**Calculated net spin moment per atom, density of states near the Fermi level and work function for films with (0001) faces**

Below are 9 films with (0001) faces. For each, the table gives net spin moment per atom, density of states near the Fermi level and work function, calculated with PBEsol in GPAW.

```
crystal       crystal structure                     film  net moment per atom (μB)  DOS within 0.2 eV of the Fermi level (states/eV per atom)  work function (eV)
Ni(0001)                    hcp                   18.1 Å                       0.6                                                       1.96               5.254
CoRu(0001)                    –   9 Å, Co at the surface                       0.8                                                       1.33               4.743
Fe3Ni2(0001)               R-3m                   12.1 Å                       1.9                                                       1.26               3.916
FeCo2(0001)               P-3m1                   18.2 Å                       1.9                                                       1.25               5.223
Co2Ru(0001)                   –  12 Å, Ru at the surface                       0.9                                                       1.16               5.334
Co(0001)                    hcp                   11.9 Å                       1.6                                                       0.84               5.167
Co2Cu5(0001)                  –  14 Å, Co at the surface                       0.5                                                       0.74               5.308
V2O3(0001)                 R-3c                    4.7 Å                       0.8                                                       0.73               3.243
CrSn2(0001)              P6_222                    5.0 Å                       1.3                                                       0.64               4.163
```

Compare the two ends. Ni(0001) shows the highest density of states near the Fermi level, 1.96 states/eV per atom. CrSn2(0001) shows the lowest density of states near the Fermi level, 0.64 states/eV per atom. No clear link between density of states near the Fermi level and work function appears here. By density of states near the Fermi level, Co2Cu5(0001) and V2O3(0001) are almost equal (0.74 states/eV per atom and 0.73 states/eV per atom). By work function, they are not: 5.308 eV against 3.243 eV.